## Films with (0001) faces: work function and density of states near the Fermi level

Calculations with LDA in PySCF 2.15.1 gave the work function and density of states near the Fermi level listed here for 12 films with (0001) faces. Structures used here come from an earlier relaxation with PBEsol.

```
crystal,crystal structure,film,work function (eV),DOS within 0.2 eV of the Fermi level (states/eV per atom)
Cu2Sn3(0001),–,"13 Å, Sn at the surface",4.4,0.5
GaInAu2Ge(0001),–,"13 Å, Ge at the surface",4.5,0.4
Sb3As(0001),–,"15 Å, As at the surface",5.0,0.2
Li5In4(0001),–,"9 Å, Li at the surface",3.0,0.3
Ni2Au(0001),–,"12 Å, Au at the surface",5.5,1.4
TaSi2(0001),P6_222,10.9 Å,4.6,0.7
Sb(0001),R-3m,14.7 Å,4.5,0.1
SnSb3(0001),–,"15 Å, Sn at the surface",4.8,0.7
Rh(0001),–,"11 Å, Rh at the surface",5.7,1.6
AlGaInAu2(0001),–,"13 Å, Al at the surface",4.2,0.4
Pd(0001),hcp,6.8 Å,5.8,2.3
Ni(0001),–,"12 Å, Ni at the surface",5.3,2.0
```

The highest density of states near the Fermi level in the table belongs to Pd(0001), at 2.3 states/eV per atom, and the lowest to Sb(0001), at 0.1 states/eV per atom. Across the table, the work function tends to be larger in crystals whose density of states near the Fermi level is higher.

Cu2Sn3(0001) and Sb3As(0001) go against this tendency. The density of states near the Fermi level of Cu2Sn3(0001) is higher (0.5 states/eV per atom against 0.2 states/eV per atom), yet its work function is smaller: 4.4 eV against 5.0 eV. Splitting the table gives a mean density of states near the Fermi level of 0.3 states/eV per atom for the 3 crystals that contain antimony and 1.1 states/eV per atom for all others.